The table below lists the band gap, volume per atom and effective electron mass of 14 crystals that contain magnesium, calculated with TPSS in VASP 6.6.1.

| crystal | structure | band gap (eV) | volume per atom (Å³) | electron mass (mₑ) |
|---|---|---|---|---|
| BaMg2Bi2 | P-3m1 | 0.66 | 34.42 | 0.054 |
| SrMg2Bi2 | P-3m1 | 0.62 | 32.36 | 0.044 |
| MgHgTeSe | R3m | 0.37 | 31.72 | 0.054 |
| MgSnSbP | I2_12_12_1 | 0.53 | 29.88 | 0.084 |
| K2Mg2SbP | P4mm | 1.29 | 29.04 | 0.219 |
| Mg6As2PBr3 | R32 | 0.82 | 25.84 | 0.229 |
| Mg3CdSe2S2 | Cm | 2.38 | 25.57 | 0.220 |
| Mg6AsP2Br3 | R32 | 0.90 | 25.35 | 0.242 |
| Na2Mg2SbP | P4mm | 0.94 | 24.71 | 0.228 |
| MgPb2TeO6 | Fm-3m | 2.63 | 12.73 | 0.469 |
| MgSn2TeO6 | Fm-3m | 2.11 | 12.55 | 0.487 |
| Mg4Ta2O9 | P-3c1 | 4.30 | 10.95 | 1.131 |
| MgAl2O4 | spinel | 5.34 | 9.60 | 0.366 |
| MgCO3 | R-3c | 5.23 | 9.47 | 1.183 |

As a rule, where the volume per atom was larger, the effective electron mass was smaller. MgSn2TeO6 and MgAl2O4 went against this trend. MgSn2TeO6 had the larger volume per atom of the two (12.55 Å³ against 9.60 Å³), yet its effective electron mass was larger: 0.487 mₑ against 0.366 mₑ. Of the entries, 5 contain oxygen. Their mean effective electron mass was 0.727 mₑ, against 0.153 mₑ for the others. The largest effective electron mass in the table belonged to MgCO3, at 1.183 mₑ, and the smallest to SrMg2Bi2, at 0.044 mₑ. A pair with almost equal volume per atom but distinct effective electron mass was MgAl2O4 and MgCO3: 9.60 Å³ and 9.47 Å³, against 0.366 mₑ and 1.183 mₑ.